## Values of maximum atomic spin moments for crystals that contain tellurium

Calculations with r2SCAN in VASP gave maximum atomic spin moments for 9 crystals that contain tellurium. The table collects the results. These calculations start from structures relaxed with rev-vdW-DF2. The mean atomic mass is not a calculated result. It follows from the formula.

```
crystal      structure  max. spin moment of an atom (μB)  mean atomic mass (u)
Re4Te7Se          P3m1                               1.0                   143
ReWTe4           P-6m2                               1.0                   147
ReMoTe4          P-6m2                               1.0                   132
VMo3Te8          P-6m2                               1.2                   113
VMoTe4           P-6m2                               1.2                   110
ReTe2        CdI2 type                               1.5                   147
Mo2GeSnTe6          R3                               2.2                   115
Cr2PtTe4Se2       P3m1                               3.1                   107
CrGeTe3            R-3                               3.3                   101
```

In the table, 4 crystals contain rhenium. Their mean maximum atomic spin moment is 1.1 μB, against 2.2 μB for the rest. Crystals with a higher mean atomic mass mostly have a smaller maximum atomic spin moment. The rule has exceptions. One exception is ReTe2. Its mean atomic mass of 147 u exceeds the 132 u of ReMoTe4. Its maximum atomic spin moment, 1.5 μB, is nevertheless larger than the 1.0 μB of ReMoTe4.